Crystals of two elements: band gap and minimum optical phonon frequency

This table lists the band gap and minimum optical phonon frequency of 7 crystals of two elements. We calculate all values with rVV10 in the unnamed plane-wave code.

\begin{tabular}{lrr}
\hline
crystal & band gap (eV) & min. optical phonon at Γ (cm⁻¹) \\
\hline
ZrTe2 (R-3m) & 0.00 & 16 \\
TiSe2 (R3m) & 0.00 & 73 \\
TaSe5 (Cmcm) & 0.00 & 22 \\
GaSe (P6\_3/mmc) & 0.37 & 18 \\
SiGe (P3m1) & 0.49 & 64 \\
PS2 (C2/m) & 0.80 & -216 \\
CO2 (Cmce) & 6.24 & 57 \\
\hline
\end{tabular}

In these data, the minimum optical phonon frequency does not follow the band gap in any clear way. Read each negative frequency in the table as an imaginary one. It indicates that the structure is not stable in this form.